Survey of ionisation energy, electron affinity and band gap across films that contain oxygen

The table lists 12 films that contain oxygen with their ionisation energy, electron affinity and band gap. All values were calculated with PW91 in GPAW 26.7.0. Each structure had first been relaxed with a different method, PBEsol.

<table>
<tr><th>crystal</th><th>crystal structure</th><th>film</th><th>ionisation energy (eV)</th><th>electron affinity (eV)</th><th>band gap (eV)</th></tr>
<tr><td>Ga2O3(100)</td><td>C2/m</td><td>6.0 Å</td><td>7.1</td><td>4.8</td><td>2.282</td></tr>
<tr><td>Nb2O5(010)</td><td>Pmmn</td><td>6.4 Å</td><td>5.8</td><td>4.2</td><td>1.638</td></tr>
<tr><td>AlGaO3(11-20)</td><td>R-3</td><td>4.9 Å</td><td>6.9</td><td>4.8</td><td>2.063</td></tr>
<tr><td>LiGaO2(100)</td><td>Pna2_1</td><td>13.5 Å</td><td>5.7</td><td>3.7</td><td>2.059</td></tr>
<tr><td>ZrTiO4(100)</td><td>I-4m2</td><td>9.7 Å</td><td>6.4</td><td>4.0</td><td>2.411</td></tr>
<tr><td>SnSiO4(010)</td><td>Cmmm</td><td>16.1 Å</td><td>7.0</td><td>5.7</td><td>1.363</td></tr>
<tr><td>Li2HIO(001)</td><td>Pnma</td><td>6.5 Å</td><td>6.0</td><td>2.1</td><td>3.949</td></tr>
<tr><td>BeO(11-20)</td><td>wurtzite</td><td>5.4 Å</td><td>7.4</td><td>1.5</td><td>5.833</td></tr>
<tr><td>SnO2(001)</td><td>rutile</td><td>4.8 Å</td><td>6.3</td><td>5.7</td><td>0.549</td></tr>
<tr><td>GeSnO4(010)</td><td>Cmmm</td><td>9.8 Å</td><td>7.1</td><td>6.2</td><td>0.871</td></tr>
<tr><td>ZnO(10-10)</td><td>wurtzite</td><td>5.6 Å</td><td>6.0</td><td>4.6</td><td>1.365</td></tr>
<tr><td>LiTaO3(11-20)</td><td>R3c</td><td>7.7 Å</td><td>7.1</td><td>4.1</td><td>2.956</td></tr>
</table>

Among these crystals, the band gap of BeO(11-20) is largest, namely 5.833 eV. That of SnO2(001) is smallest, namely 0.549 eV. The band gap and the electron affinity tend to move in opposite directions. Where the band gap is larger, the electron affinity is mostly smaller.

Not every pair follows this. Ga2O3(100) has a band gap of 2.282 eV, and Nb2O5(010) one of 1.638 eV. The electron affinity of Ga2O3(100) is larger, however, at 4.8 eV compared with 4.2 eV. Consider the 3 crystals that contain tin. Their mean band gap is 0.928 eV. The remaining crystals average 2.728 eV.